Maximum atomic spin moment, formation energy and volume per atom of crystals that contain magnesium

For 9 crystals that contain magnesium I calculated maximum atomic spin moment, formation energy and volume per atom with LDA. The runs were done in VASP, and the results are in the table. Unlike the other columns, mean atomic mass follows from the formula and was not calculated.

| crystal | structure | max. spin moment of an atom (μB) | formation energy (eV/atom) | mean atomic mass (u) | volume per atom (Å³) |
|---|---|---|---|---|---|
| MgVN2 | P3m1 | 0.86 | -1.078 | 26 | 10.0 |
| Mg4CdCuO6 | P2/m | 0.55 | -2.349 | 31 | 9.8 |
| MgZn2CuO4 | Pm | 0.46 | -1.732 | 35 | 11.3 |
| MgCdNi4O8 | F-43m | 0.60 | -1.380 | 36 | 10.0 |
| MgMn2S4 | spinel | 1.97 | -0.819 | 37 | 16.6 |
| PrMg2Cu9 | P6_3/mmc | 1.89 | -0.126 | 63 | 13.7 |
| Mg3MnTe4 | P-4m2 | 3.91 | -0.544 | 80 | 31.2 |
| TmMg | CsCl type | 1.21 | -0.073 | 97 | 25.9 |
| MgTiPt2 | P4/mmm | 0.00 | -0.934 | 116 | 14.9 |

- There is a positive tendency between formation energy and maximum atomic spin moment. Where the formation energy is higher, the maximum atomic spin moment is mostly larger too.
- TmMg and MgMn2S4 do not fit the tendency. The formation energy of TmMg is higher (-0.073 eV/atom against -0.819 eV/atom), while its maximum atomic spin moment is smaller (1.21 μB against 1.97 μB).
- Maximum atomic spin moment ranges from 0.00 μB for MgTiPt2 to 3.91 μB for Mg3MnTe4.